We have now calculated the band gap and volume per atom for 9 crystals that contain sodium, using PBE in Quantum ESPRESSO 7.5, and the results are collected in the table.

| crystal | structure | band gap (eV) | volume per atom (Å³) |
|---|---|---|---|
| Na2PtSi2 | P-3m1 | 0.000 | 29.58 |
| CsNaNbSe2 | P3m1 | 0.000 | 29.86 |
| NaAgH2O2 | Pm | 0.000 | 11.48 |
| NaRuO2 | R-3m | 0.000 | 11.13 |
| NaAlTe2 | I4/mcm | 1.252 | 29.65 |
| NaCuO | I4/mmm | 1.264 | 15.65 |
| NaLiNb2O6 | Cmmm | 1.709 | 11.88 |
| NaO | P-62m | 1.774 | 12.95 |
| Na5ICl4 | P4/mmm | 2.839 | 26.53 |

Knowing the volume per atom of a crystal in this table tells us little about its band gap. The volume per atom barely separates Na2PtSi2 from NaAlTe2, at 29.58 Å³ and 29.65 Å³, while the band gap does, at 0.000 eV and 1.252 eV.